Worked example: density of states near the Fermi level and distance to the site's neighbours of point defects in crystals that contain nickel

For 10 point defects in crystals that contain nickel, the density of states near the Fermi level and distance to the site's neighbours are given in the following table. The values were obtained from calculations with PBEsol in VASP.

| crystal | crystal structure | defect | DOS within 0.4 eV of the Fermi level (states/eV per atom) | mean distance to neighbours (Å) |
|---|---|---|---|---|
| In3Ni2Au2Sn3 | P3m1 | 11.1% Ga | 0.36 | 2.848 |
| Ni2Ir3RuSi3 | P3m1 | Ag-doped, cell of 36 atoms | 0.69 | 2.666 |
| FeCoNiPd | Pmmm | 12.5% Ag | 0.89 | 2.634 |
| Al5Co2Ni2Ir | R3m | 20% Sn | 0.57 | 2.590 |
| Fe6Co3Ni2Pd | Cmmm | 16.7% Ru | 1.13 | 2.508 |
| NiSi | P2_13 | Pt-doped, cell of 32 atoms | 0.37 | 2.498 |
| Fe6Co5Ni | Pmmm | 8.33% Cu | 0.86 | 2.458 |
| ZrNi2 | cubic Laves | Co-doped, cell of 24 atoms | 1.01 | 2.427 |
| MnNiSb | half-Heusler | 25% Ge | 0.31 | 2.424 |
| Fe2NiB3 | Cmcm | 12.5% Mn | 0.60 | 2.112 |

The lowest density of states near the Fermi level in this set, 0.31 states/eV per atom, belongs to MnNiSb with 25% Ge, and the highest density of states near the Fermi level, 1.13 states/eV per atom, belongs to Fe6Co3Ni2Pd with 16.7% Ru. The density of states near the Fermi level does not follow the distance to the site's neighbours in any clear way for the crystals listed here. Clearly different values of density of states near the Fermi level are obtained for Fe6Co3Ni2Pd with 16.7% Ru (1.13 states/eV per atom) and Pt-doped NiSi (0.37 states/eV per atom), even though their distance to the site's neighbours is nearly the same (2.508 Å and 2.498 Å).